# The formation energy and volume per atom of crystals of four elements

The table below lists the formation energy and volume per atom of 10 crystals of four elements, all calculated at the PET-MAD-S 1.6+D3(BJ) level with UPET.

```
crystal            formation energy (eV/atom)  volume per atom (Å³)
CsNa2CuTe2 (P4mm)                      −0.581                  35.5
KLaBrCl3 (R3m)                         −2.590                  31.0
ZnGePbSe4 (I-4)                        −0.429                  29.1
Al6Sb2As3P (Pmm2)                      −0.460                  24.2
ZnSnAsP (Cc)                           −0.266                  23.5
ScAlGa2Se6 (R3)                        −0.941                  21.6
Mo4Te2SeS5 (Pm)                        −0.805                  20.0
AlGaIn2N4 (Cm)                         −0.619                  13.0
YSc2Ga2N5 (Imm2)                       −1.333                  11.3
Si4GePbN8 (F-43m)                      −0.604                   9.4
```

The volume per atom ranges from 9.4 Å³ for Si4GePbN8 to 35.5 Å³ for CsNa2CuTe2. As far as these crystals are concerned, the volume per atom and the formation energy seem to vary independently. For the other crystals the mean volume per atom is 26.4 Å³, while for the 3 that contain nitrogen it is 11.2 Å³.